None of the numbers in this table were measured. They are the formation energy and phonon-limited resistivity at 300 K of 7 crystals of space group P4/mmm, computed with PBEsol in the unnamed code.

```
crystal   formation energy (eV/atom)  resistivity from phonons at 300 K (μΩ cm)
TaIr                         -0.5878                                       14.1
TaAu                         -0.0801                                       12.6
TaRh                         -0.4797                                       12.5
TaPt                         -0.6678                                       10.1
Al3RhRu2                     -0.8052                                        8.9
Al3Ni2Rh                     -0.8000                                        8.4
Al3RhIr2                     -0.9849                                        5.0
```

The phonon-limited resistivity at 300 K and the formation energy are broadly linked, in that crystals with a higher phonon-limited resistivity at 300 K mostly show a higher formation energy. Compare TaIr and TaAu: the phonon-limited resistivity at 300 K is higher for TaIr (14.1 μΩ cm, against 12.6 μΩ cm), while the formation energy is lower (-0.5878 eV/atom, against -0.0801 eV/atom). The 4 crystals that contain tantalum have a mean formation energy of -0.4538 eV/atom, while the rest average -0.8634 eV/atom.